**Volume per atom, density and formation energy for crystals that contain aluminium**

Below are the volume per atom, density and formation energy of 11 crystals that contain aluminium, as calculated using MACE-MPA-0 in MACE. Mean atomic mass is included for reference. It is set by the formula and is not a calculated quantity.

```
crystal         structure  volume per atom (Å³)  density (g/cm³)  formation energy (eV/atom)  mean atomic mass (u)
Sc3AlO6               R-3                11.113             3.85                     -3.4976                    26
Sc3Al3Ga2B4N12         P3                 9.896             3.96                     -0.9413                    24
Al3NiCuPt            P3m1                13.228             8.33                     -0.6244                    66
LaAl4Co              Pmma                18.231             4.64                     -0.5267                    51
HfAl2            P6_3/mmc                17.376             7.40                     -0.4468                    77
AlGa5As4P2             R3                22.722             4.49                     -0.4007                    61
Al2Ga2InAs5            Cm                24.620             4.61                     -0.3732                    68
Ta3AlRu2           P4/mmm                16.398            13.03                     -0.2764                   129
Al3Cu2              P-3m1                14.833             4.66                     -0.1724                    42
Al10CoMo              R-3                14.749             3.98                     -0.1687                    35
AlW3                Fm-3m                15.690            15.31                      0.1164                   145
```

AlW3 shows the highest density in the table, at 15.31 g/cm³, whilst Sc3AlO6 shows the lowest, at 3.85 g/cm³. The data suggest that the mean atomic mass is generally higher for crystals with a higher density. Al3Cu2 and AlGa5As4P2 are an exception: the density of Al3Cu2 is higher (4.66 g/cm³ against 4.49 g/cm³), but its mean atomic mass of 42 u is lower than that of AlGa5As4P2 (61 u). For AlGa5As4P2, the volume per atom is 22.722 Å³, against 14.833 Å³ for Al3Cu2. That is why AlGa5As4P2 is the less dense crystal, even though its atoms are heavier.